# Band gaps for a set of crystals of two elements

Here are 7 crystals of two elements with their band gaps. None of these numbers were measured. They come from HSE06+D3(BJ) calculations run in the unnamed code. These calculations start from structures that were already relaxed with r2SCAN+D3(BJ). The mean atomic mass is bookkeeping. It follows from the formula of each crystal.

| crystal | structure | mean atomic mass (u) | band gap (eV) |
|---|---|---|---|
| Te2C | R-3c | 89.07 | 1.507 |
| W2N3 | P6_3/mmc | 81.94 | 0.000 |
| HfS2 | CdI2 type | 80.87 | 1.858 |
| Se2C | R-3c | 56.65 | 2.890 |
| NbF4 | I4/mmm | 33.78 | 0.000 |
| CS2 | R-3c | 25.38 | 3.797 |
| CO2 | R-3c | 14.67 | 8.465 |

Sort the crystals by band gap, and the mean atomic mass mostly falls as you go. The tendency does not hold for HfS2 and NbF4. With 1.858 eV against 0.000 eV, HfS2 has the larger band gap, but with 80.87 u against 33.78 u, its mean atomic mass is higher.